# Crystals of space group I-42m: minimum optical phonon frequency and volume per atom

Calculations with SevenNet-l3i5 in SevenNet gave the minimum optical phonon frequency and volume per atom of 9 crystals of space group I-42m, which are collected in this table.

```
crystal	min. optical phonon at Γ (cm⁻¹)	volume per atom (Å³)
BaZrAl2S6	-219.07	20.367
BaSrHf2O6	-40.58	14.404
KLaZr2O6	-105.54	14.316
NaLaZr2O6	-126.89	13.987
KScNb2O6	-169.33	12.531
BaTiAl2O6	-238.25	10.968
TiAl2PbO6	-269.19	10.260
SrTiAl2O6	-266.17	10.169
CaTiAl2O6	-287.36	9.743
```

The calculated volume per atom was largest for BaZrAl2S6 (20.367 Å³) and smallest for CaTiAl2O6 (9.743 Å³). The volume per atom tended to follow the minimum optical phonon frequency. Crystals whose minimum optical phonon frequency was higher generally showed a larger volume per atom. The tendency did not hold for KLaZr2O6 and BaZrAl2S6. KLaZr2O6 had a minimum optical phonon frequency of -105.54 cm⁻¹ and a volume per atom of 14.316 Å³, while BaZrAl2S6 had -219.07 cm⁻¹ and 20.367 Å³, so the higher minimum optical phonon frequency came with the smaller volume per atom. The 3 crystals that contain zirconium had a mean volume per atom of 16.223 Å³, the others one of 11.346 Å³.

In the table of phonon frequencies, a negative value was used to record an imaginary frequency, which showed that the structure in this form was not stable. Whether every crystal listed can actually be made was not shown by these calculations. Some exist only on paper.